**Young's modulus, minimum optical phonon frequency and longitudinal speed of sound of crystals that contain vanadium**

Each of the 10 crystals that contain vanadium in this table has its Young's modulus, minimum optical phonon frequency and longitudinal speed of sound given, calculated with PET-OMat-S in UPET.

<table>
<tr><th>crystal</th><th>structure</th><th>Young's modulus (GPa)</th><th>min. optical phonon at Γ (cm⁻¹)</th><th>longitudinal speed of sound (km/s)</th></tr>
<tr><td>ZrTi2VN4</td><td>P4/mmm</td><td>352.6</td><td>118.4</td><td>8.5</td></tr>
<tr><td>Sr2VAlO6</td><td>P4/mmm</td><td>255.0</td><td>−264.0</td><td>7.7</td></tr>
<tr><td>HfVO4</td><td>I4_1md</td><td>254.4</td><td>92.6</td><td>7.0</td></tr>
<tr><td>VMo3</td><td>Fm-3m</td><td>245.1</td><td>214.9</td><td>6.2</td></tr>
<tr><td>TaVO4</td><td>Pnc2</td><td>212.8</td><td>123.3</td><td>6.5</td></tr>
<tr><td>V3Cu</td><td>Pm-3n</td><td>186.5</td><td>142.5</td><td>6.1</td></tr>
<tr><td>Ba2VBiO6</td><td>I4/m</td><td>116.5</td><td>−117.3</td><td>5.2</td></tr>
<tr><td>ScVHg</td><td>I4mm</td><td>88.7</td><td>108.0</td><td>4.0</td></tr>
<tr><td>Y3VO6</td><td>P-62m</td><td>76.8</td><td>101.7</td><td>6.0</td></tr>
<tr><td>V2NiPdSi2</td><td>R3m</td><td>53.9</td><td>53.3</td><td>5.3</td></tr>
</table>

No clear link between the Young's modulus and the minimum optical phonon frequency shows up in these rows. The 5 crystals that contain oxygen have a mean minimum optical phonon frequency of −12.7 cm⁻¹. The others average 127.4 cm⁻¹.

If a phonon frequency in the table is below zero, it is imaginary, and the structure is not stable in this form. That is the convention used throughout.